For 8 crystals that contain tellurium, the band gap and volume per atom were calculated with revPBE+D3(BJ) using VASP. The results are tabulated below. The mean atomic masses were derived from the formulas alone. The band gaps here came from revPBE+D3(BJ), which usually gives values smaller than those measured.

```json
[
  {"crystal": "Al2TeSe", "structure": "R3m", "mean atomic mass (u)": 65.1, "band gap (eV)": 0.9, "volume per atom (Å³)": 26.7},
  {"crystal": "Ga2TeSe", "structure": "R3m", "mean atomic mass (u)": 86.5, "band gap (eV)": 0.2, "volume per atom (Å³)": 26.5},
  {"crystal": "Ga2TeSe", "structure": "P-3m1", "mean atomic mass (u)": 86.5, "band gap (eV)": 0.4, "volume per atom (Å³)": 26.5},
  {"crystal": "ZnCdTeSe", "structure": "R3m", "mean atomic mass (u)": 96.1, "band gap (eV)": 0.9, "volume per atom (Å³)": 28.0},
  {"crystal": "ZnHgTeS", "structure": "R3m", "mean atomic mass (u)": 106.4, "band gap (eV)": 0.0, "volume per atom (Å³)": 26.6},
  {"crystal": "Sb4Te5S", "structure": "P-1", "mean atomic mass (u)": 115.7, "band gap (eV)": 0.0, "volume per atom (Å³)": 29.4},
  {"crystal": "Sb8Te10SeS", "structure": "P-1", "mean atomic mass (u)": 118.1, "band gap (eV)": 0.0, "volume per atom (Å³)": 29.6},
  {"crystal": "InTe", "structure": "rock salt", "mean atomic mass (u)": 121.2, "band gap (eV)": 0.0, "volume per atom (Å³)": 29.1}
]
```

The 3 crystals that contain sulfur had a mean volume per atom of 28.5 Å³. The others had a mean of 27.4 Å³. Where the mean atomic mass was higher, the volume per atom was usually larger too. Against this, Ga2TeSe (R3m) had a higher mean atomic mass than Al2TeSe (86.5 u and 65.1 u), while its volume per atom was smaller (26.5 Å³ and 26.7 Å³).